# Calculated change in volume per atom and distance to the site's neighbours for point defects in crystals that contain oxygen

For 9 point defects in crystals that contain oxygen, the change in volume per atom and distance to the site's neighbours were calculated with rVV10 in the unnamed code and are given in the table.

| crystal | crystal structure | defect | change in volume (%) | mean distance to neighbours (Å) |
|---|---|---|---|---|
| Bi2S2O | P4/nmm | 12.5% Te | 5.332 | 3.0576 |
| SrBi2O4 | C2/m | S-doped, cell of 28 atoms | 7.683 | 2.5060 |
| WMo3O12 | Pm | 8.33% P | 10.015 | 2.2767 |
| CuSn3O4 | P4mm | In-doped, cell of 32 atoms | 4.321 | 2.2721 |
| PbO | P6_3mc | Sb-doped, cell of 32 atoms | -1.042 | 2.1247 |
| MoO3 | P2_1/m | 25% Bi | 3.170 | 2.1006 |
| MgZn2Hg3O6 | P3m1 | Ga-doped, cell of 36 atoms | -0.104 | 1.9248 |
| CuSiO3 | Pmma | 12.5% Al | -0.445 | 1.7819 |
| Re3WO12 | Pmm2 | 8.33% N | -0.641 | 1.7179 |

Bi2S2O with 12.5% Te has the largest distance to the site's neighbours of the table, 3.0576 Å, and Re3WO12 with 8.33% N the smallest, 1.7179 Å. Where the change in volume per atom is larger, the distance to the site's neighbours is usually larger too. This does not hold for WMo3O12 with 8.33% P and Bi2S2O with 12.5% Te. The change in volume per atom of WMo3O12 with 8.33% P is larger, 10.015 % against 5.332 %, while its distance to the site's neighbours is smaller, 2.2767 Å against 3.0576 Å. In addition, Ga-doped MgZn2Hg3O6 deviates from the tendency when compared with Sb-doped PbO. Its change in volume per atom is larger (-0.104 % compared with -1.042 %), whereas its distance to the site's neighbours is smaller than that of Sb-doped PbO (1.9248 Å compared with 2.1247 Å).